The values in this table are calculated ionisation energy and minimum direct gap for 7 films with (11-20) faces, obtained with PBEsol as implemented in Quantum ESPRESSO.

| crystal | crystal structure | film | ionisation energy (eV) | minimum direct gap (eV) |
|---|---|---|---|---|
| Al3GaO6(11-20) | R-3 | 4.8 Å | 6.93 | 3.01 |
| Al4InP5(11-20) | R3m | 5.9 Å | 5.56 | 0.46 |
| LiNbS3(11-20) | R-3 | 9.2 Å | 6.30 | 0.88 |
| InCuSe2(11-20) | R3m | 4.1 Å | 5.32 | 1.27 |
| YScO3(11-20) | R3c | 8.3 Å | 5.94 | 3.64 |
| ZnCd4Te5(11-20) | R3m | 9.1 Å | 5.27 | 1.48 |
| Ga2AsN(11-20) | P3m1 | 5.4 Å | 5.07 | 0.97 |

The highest ionisation energy in the table belongs to Al3GaO6(11-20), at 6.93 eV, and the lowest to Ga2AsN(11-20), at 5.07 eV. The minimum direct gap and the ionisation energy show no clear relation in this table.